A table of isotopically pure lattice thermal conductivity at 300 K and Debye temperature for crystals of space group Imm2

We calculated the isotopically pure lattice thermal conductivity at 300 K and Debye temperature for 13 crystals of space group Imm2 and collected the results in the table below. The method was PBEsol, and the program was VASP 6.6.1.

```
crystal,"lattice thermal conductivity at 300 K, single isotopes (W/(m K))",elastic Debye temperature (K)
In3Sb2As,10,206.65
ZnCd2S3,11,254.89
Zn2BeSe2S,16,342.47
AlGaInAs3,17,304.46
Ga2InAs3,18,293.33
In5As4P,21,247.15
AlGa2P2N,28,499.84
Ga5As4P,28,350.06
Al2InP3,29,416.61
Al3Sb2P,30,331.06
AlGaInP3,32,392.11
Si9Sn,35,518.36
Al5As4P,40,403.45
```

- Looking down the Debye temperature column, we found the largest value for Si9Sn (518.36 K) and the smallest for In3Sb2As (206.65 K).
- As a rule, a higher isotopically pure lattice thermal conductivity at 300 K went along with a higher Debye temperature in this table. The rule was a tendency, and it had exceptions.
- The trend did not hold for every pair. In5As4P had the higher isotopically pure lattice thermal conductivity at 300 K (21 W/(m K) against 16 W/(m K)), yet its Debye temperature (247.15 K) was lower than that of Zn2BeSe2S (342.47 K).
- Averaged over the 6 crystals that contain arsenic, the Debye temperature was 300.85 K. Averaged over the others, it was 393.62 K.